The table below lists the surface energy, mean nearest-neighbour distance and band gap of 11 films that contain phosphorus, all calculated with PBEsol in VASP.

| crystal | crystal structure | film | surface energy (J/m²) | mean nearest-neighbour distance (Å) | band gap (eV) |
|---|---|---|---|---|---|
| GaP(110) | zinc blende | 17.3 Å | 0.88 | 2.3405 | 0.95 |
| In3SbP2(11-20) | P3m1 | 8.6 Å | 0.49 | 2.5753 | 1.00 |
| Al4SbAs2P(11-20) | R3m | 4.1 Å | 0.61 | 2.3979 | 1.80 |
| Ga2InSbP2(100) | I-4m2 | 6.2 Å | 0.69 | 2.4495 | 0.00 |
| TaNb2P3(010) | Cc | 14.1 Å | 2.62 | 2.4746 | 0.00 |
| AgBiPI(11-20) | R3m | 8.1 Å | 0.24 | 2.5402 | 0.72 |
| TaP2(100) | C2/m | 3.9 Å | 2.50 | 2.3099 | 0.00 |
| Ga2InSb2P(100) | I-4m2 | 4.3 Å | 0.44 | 2.4928 | 0.32 |
| In4SbAsP2(010) | Cm | 4.3 Å | 0.44 | 2.5447 | 1.55 |
| BP(10-10) | wurtzite | 16.5 Å | 1.67 | 1.9251 | 0.35 |
| Hf2P2S(11-20) | P-3m1 | 5.6 Å | 0.79 | 2.4144 | 0.00 |

The mean nearest-neighbour distance spans from 1.9251 Å for BP(10-10) to 2.5753 Å for In3SbP2(11-20). The surface energy and the mean nearest-neighbour distance mostly move in opposite directions here. Not every pair fits. TaNb2P3(010) has a surface energy of 2.62 J/m² and GaP(110) one of 0.88 J/m², so the surface energy of TaNb2P3(010) is higher, but the mean nearest-neighbour distance of TaNb2P3(010) is larger: 2.4746 Å, compared with 2.3405 Å for GaP(110). We find a further case in In3SbP2(11-20) and AgBiPI(11-20). With 0.49 J/m², the surface energy of In3SbP2(11-20) is higher than the 0.24 J/m² of AgBiPI(11-20), yet the mean nearest-neighbour distance of In3SbP2(11-20), 2.5753 Å, is larger than that of AgBiPI(11-20), 2.5402 Å.